Each row of the table is one of 18 films that contain manganese. The columns give surface energy and net spin moment per atom, calculated with PBE and the unnamed program.

| crystal | crystal structure | film | surface energy (J/m²) | net moment per atom (μB) |
|---|---|---|---|---|
| VMnO4(100) | Pmn2_1 | 5.7 Å | 0.535 | 0.7 |
| MnCuAs(010) | Pnma | 3.7 Å | 0.822 | 1.4 |
| NbMnGe4(100) | C2/m | 16.8 Å | 0.835 | 0.3 |
| Mn2AlSb(001) | P2_1 | 4.9 Å | 0.923 | 1.5 |
| MnZnPd4(010) | P2_1/m | 8.3 Å | 1.394 | 0.8 |
| MnFeGe2(001) | P2_1 | 14.1 Å | 1.422 | 1.0 |
| Mn2AlGa(110) | Pmmm | 10.9 Å | 1.513 | 1.3 |
| LaMn2Si2(101) | I4/mmm | 7.5 Å | 1.587 | 0.9 |
| Mn3Ga2InNi6(10-10) | P-3m1 | 3.6 Å | 1.701 | 1.1 |
| MnFeB8(110) | P2/m | 7.5 Å | 1.759 | 0.0 |
| MnAl2Ni(110) | P4/mmm | 5.9 Å | 1.804 | 0.7 |
| MnCo2Pd(110) | P4mm | 5.8 Å | 1.868 | 2.0 |
| LuMnCoSi2(100) | I-4m2 | 7.7 Å | 2.026 | 0.5 |
| TaMn(100) | Cmmm | 9.6 Å | 2.284 | 0.8 |
| Mn2FeCo(110) | F-43m | 4.0 Å | 2.364 | 2.9 |
| MnFe2Co(010) | Imm2 | 8.1 Å | 2.385 | 2.2 |
| Mn2Ru3(001) | Immm | 6.6 Å | 2.659 | 0.7 |
| Mn2AlB2(100) | Cmmm | 5.8 Å | 3.134 | 0.8 |

- Does the surface energy follow the net spin moment per atom? For these crystals, no clear pattern emerges.
- The mean net spin moment per atom depends on the group. It is 1.9 μB for the 4 crystals that contain cobalt. It is 0.9 μB for those that do not.
- Look at the column for the net spin moment per atom. Its largest entry, 2.9 μB, is that of Mn2FeCo(110). Its smallest entry, 0.0 μB, is that of MnFeB8(110).